**Computed density and volume per atom, crystals of space group R32**

Calculated density and volume per atom for 9 crystals of space group R32 are tabulated here. Method: PBE, program: the unnamed code. The mean atomic mass follows directly from the formula and is not a calculated value.

| crystal | mean atomic mass (u) | density (g/cm³) | volume per atom (Å³) |
|---|---|---|---|
| LiF | 12.97 | 1.8 | 12.0 |
| Be | 9.01 | 1.8 | 8.2 |
| Si | 28.09 | 2.1 | 22.1 |
| P | 30.97 | 2.8 | 18.2 |
| LiAl2O3 | 18.15 | 3.4 | 9.0 |
| Ti3S2 | 41.54 | 4.2 | 16.6 |
| Ba2B | 95.16 | 4.7 | 33.8 |
| AuB3 | 57.35 | 9.4 | 10.1 |
| W | 183.84 | 16.0 | 19.1 |

In most cases a higher mean atomic mass comes with a higher density. Not every pair follows this. For Si the mean atomic mass is 28.09 u, for LiAl2O3 it is 18.15 u, yet the density of Si, at 2.1 g/cm³, is lower than the 3.4 g/cm³ of LiAl2O3. Density equals mean atomic mass over volume per atom. Si has heavier atoms than LiAl2O3, but they take up 22.1 Å³ against 9.0 Å³, and that is why Si ends up less dense.